# Table of films with (100) faces with their ionisation energy, band gap and electron affinity

I calculated the ionisation energy, band gap and electron affinity for 8 films with (100) faces with HSE06@PBE, using GPAW, and put the results in the table below. Before these calculations, the structures had been relaxed with PBEsol, which is another method.

| crystal | crystal structure | film | ionisation energy (eV) | band gap (eV) | electron affinity (eV) |
|---|---|---|---|---|---|
| BaIF(100) | P4/nmm | 9.2 Å | 5.84 | 4.59 | 1.257 |
| SiO2(100) | P2_1 | 8.7 Å | 9.64 | 7.05 | 2.590 |
| MgF2(100) | rutile | 6.9 Å | 11.31 | 8.70 | 2.617 |
| PbBrF(100) | P4/nmm | 6.2 Å | 6.51 | 3.51 | 3.000 |
| InAlN2(100) | Pmn2_1 | 6.6 Å | 6.38 | 2.41 | 3.974 |
| CdSO4(100) | Pmn2_1 | 6.5 Å | 8.95 | 4.87 | 4.083 |
| Bi2Se3(100) | Pnma | 17.5 Å | 5.60 | 1.49 | 4.108 |
| Ga3As2P(100) | Pmn2_1 | 5.9 Å | 5.51 | 0.86 | 4.651 |

Ga3As2P(100) has the largest electron affinity in the table (4.651 eV), and BaIF(100) has the smallest electron affinity (1.257 eV). Broadly, the crystals with a larger electron affinity are the ones with a smaller band gap, though there are exceptions. A case that breaks the pattern is MgF2(100). Its electron affinity is larger than that of BaIF(100) (2.617 eV vs. 1.257 eV), and still its band gap is larger, 8.70 eV against 4.59 eV for BaIF(100). Likewise for CdSO4(100) and PbBrF(100), the electron affinity is larger for CdSO4(100) (4.083 eV, compared with 3.000 eV for PbBrF(100)), and still the band gap of CdSO4(100) is larger (4.87 eV, compared with 3.51 eV). CdSO4(100) and Bi2Se3(100) have nearly the same electron affinity (4.083 eV and 4.108 eV), but clearly different values of band gap: 4.87 eV and 1.49 eV. The mean electron affinity is 2.291 eV among the 3 crystals that contain fluorine and 3.881 eV among the remaining ones.